We calculate density of states at the Fermi level and mean nearest-neighbour distance for 9 crystals of two elements with r2SCAN+SOC, running the unnamed code, and list the results below.

```
crystal              DOS at the Fermi level (states/eV per atom)  mean nearest-neighbour distance (Å)
MgCd3 (P6_3/mmc)                                           0.254                                3.088
ScBi (rock salt)                                           0.186                                3.000
HfTa (Cmmm)                                                1.597                                2.936
TiTa (Cmmm)                                                1.667                                2.828
ZrZn2 (cubic Laves)                                        1.530                                2.745
TaZn2 (cubic Laves)                                        0.385                                2.631
TaP (WC type)                                              0.147                                2.532
WP (WC type)                                               0.362                                2.456
MoP (WC type)                                              0.368                                2.453
```

TiTa has the highest density of states at the Fermi level in the table, at 1.667 states/eV per atom, and TaP the lowest, at 0.147 states/eV per atom. The density of states at the Fermi level does not follow the mean nearest-neighbour distance in any clear way here. Mean density of states at the Fermi level: 0.292 states/eV per atom for the 3 crystals that contain phosphorus, 0.936 states/eV per atom for all others.